For 12 crystals of space group C2/c, the mean nearest-neighbour distance and density were calculated with MACE-MPA-0 in MACE 0.3.16 and are given in the table. The mean atomic mass is not a calculated result but follows from the formula.

| crystal | mean nearest-neighbour distance (Å) | mean atomic mass (u) | density (g/cm³) |
|---|---|---|---|
| K2CO3 | 1.7969 | 23 | 2.288 |
| CoH2SeO5 | 1.4939 | 24 | 3.637 |
| K2SiO3 | 1.9872 | 26 | 2.254 |
| Ca2VN3 | 2.0119 | 29 | 3.378 |
| Sc2GeO5 | 1.8846 | 30 | 3.862 |
| Ti2CrN3 | 2.0568 | 32 | 5.771 |
| K2GeO3 | 2.0641 | 33 | 2.742 |
| LiSbS2 | 2.5527 | 48 | 3.721 |
| ZrHfTiN3 | 2.1888 | 60 | 8.833 |
| Sr2InPd2 | 2.9799 | 101 | 6.306 |
| PdSb2 | 2.6423 | 117 | 7.461 |
| AuPt3 | 2.7937 | 196 | 20.078 |

Where the density is higher, the mean atomic mass is usually higher too. This does not hold for CoH2SeO5 and K2GeO3. The density of CoH2SeO5 is higher, 3.637 g/cm³ against 2.742 g/cm³, while its mean atomic mass is lower, 24 u against 33 u. A volume per atom of 20.07 Å³ is found for K2GeO3, compared with 11.16 Å³ for CoH2SeO5. This difference outweighs the higher mean atomic mass of K2GeO3, and so K2GeO3 is the less dense of the two. The tendency is likewise not followed by Ti2CrN3 when compared with LiSbS2. With 5.771 g/cm³ against 3.721 g/cm³, the density of Ti2CrN3 is higher, while its mean atomic mass of 32 u is lower than the mean atomic mass of 48 u found for LiSbS2. Although the atoms of LiSbS2 are heavier on average than those of Ti2CrN3, its density is lower. The atoms of LiSbS2 take up more room: 21.51 Å³ per atom, against 9.10 Å³. Along K2CO3 2.288 g/cm³, K2SiO3 2.254 g/cm³, K2GeO3 2.742 g/cm³, where only one element changes down a group, the density shows no steady trend. The mean density is 2.957 g/cm³ for the 5 crystals that contain oxygen and 7.935 g/cm³ for all others in the table.